This entry collects minimum direct gaps of 10 crystals that contain strontium. We calculated everything with AM05, using SIESTA. The crystal structures were relaxed beforehand with PBEsol. The mean atomic mass doesn't depend on the calculations at all. It follows from the formula.

| crystal | minimum direct gap (eV) | mean atomic mass (u) |
|---|---|---|
| SrTiAl2O6 (P4/mmm) | 0.895 | 28.5 |
| SrCaTi2O6 (Fm-3m) | 1.837 | 31.9 |
| Sr2ZrTiO6 (Fm-3m) | 2.382 | 41.0 |
| Sr3Ti2SnO9 (P4/mmm) | 2.257 | 41.4 |
| Sr3Zr2SnO9 (P4/mmm) | 3.144 | 47.2 |
| SrTi2PbO6 (I-42m) | 1.963 | 48.7 |
| SrZr2PbO6 (I-42m) | 3.408 | 57.3 |
| Sr3Hf2SnO9 (P4/mmm) | 3.208 | 58.8 |
| SrHfO3 (Imma) | 4.044 | 62.8 |
| SrHf2PbO6 (I-42m) | 3.466 | 74.8 |

In most cases the crystal with the larger minimum direct gap also has the higher mean atomic mass. Not every pair follows it. For Sr2ZrTiO6 the minimum direct gap is 2.382 eV and for SrTi2PbO6 it is 1.963 eV, but the mean atomic mass of Sr2ZrTiO6 (41.0 u) is lower than that of SrTi2PbO6 (48.7 u). The 5 crystals that contain titanium have a mean minimum direct gap of 1.867 eV. For the others the mean is 3.454 eV. The minimum direct gap of SrHfO3 is largest in the table at 4.044 eV, while that of SrTiAl2O6 is smallest at 0.895 eV.